The minimum direct gap, mean nearest-neighbour distance and density in the following table were computed in VASP 6.6.1 with PBE, for 9 crystals of space group P-3m1 that contain selenium.

```
crystal     minimum direct gap (eV)  mean nearest-neighbour distance (Å)  density (g/cm³)
NaAu3Se2                      1.226                                 2.68            7.628
Mg2GeSe3                      1.213                                 2.78            4.566
Mg2CdSe3                      1.510                                 2.78            5.038
Mg2SnSe3                      0.886                                 2.82            4.793
Mg2PbSe3                      1.255                                 2.83            5.722
BaAg2Se2                      0.536                                 2.88            6.210
MgPb2Se3                      0.602                                 2.95            6.936
Pb3SeS2                       0.473                                 3.03            7.543
CdPb2Te2Se                    0.710                                 3.09            7.618
```

Of all the crystals here, Mg2CdSe3 has the largest minimum direct gap (1.510 eV), while Pb3SeS2 has the smallest (0.473 eV). There is a general tendency for the minimum direct gap to fall as the mean nearest-neighbour distance rises, though not in every case. This does not hold for Mg2PbSe3 and Mg2GeSe3. Although Mg2PbSe3 has a larger mean nearest-neighbour distance, 2.83 Å against 2.78 Å, its minimum direct gap of 1.255 eV is larger than the 1.213 eV of Mg2GeSe3. A further case is CdPb2Te2Se compared with BaAg2Se2. Their mean nearest-neighbour distance values are 3.09 Å and 2.88 Å, so the larger mean nearest-neighbour distance belongs to CdPb2Te2Se, while their minimum direct gap values are 0.710 eV and 0.536 eV, which means the minimum direct gap of CdPb2Te2Se is larger. No uniform trend of the minimum direct gap accompanies the steps down the group in Mg2GeSe3 1.213 eV, Mg2SnSe3 0.886 eV, Mg2PbSe3 1.255 eV.